### Summary of elastic constant C11, shear modulus, volume per atom and bulk modulus across crystals of the ReO3 type

This table holds elastic constant C11, shear modulus, volume per atom and bulk modulus of 9 crystals of the ReO3 type, each computed with PBEsol using VASP.

```
crystal  C11 (GPa)  shear modulus (GPa)  volume per atom (Å³)  bulk modulus (GPa)
YBr3            85                14.94                  41.8               32.16
YH3            102                13.66                  18.7               36.44
YCl3           105                17.49                  35.5               39.33
BiF3           182                23.80                  23.0               69.45
YF3            210                30.15                  20.3               78.12
WSe3           189                31.59                  29.2               83.92
ScF3           255                42.60                  16.3               97.52
Au3N           209                23.56                  19.1              120.34
TcO3           574               122.70                  12.9              230.72
```

The volume per atom ranges from 12.9 Å³ for TcO3 to 41.8 Å³ for YBr3. Where the elastic constant C11 is higher, the volume per atom is smaller in most cases. The comparison between WSe3 and YH3 breaks the pattern. The elastic constant C11 is 189 GPa for WSe3 and 102 GPa for YH3, but the volume per atom of WSe3, 29.2 Å³, is larger than the 18.7 Å³ found for YH3.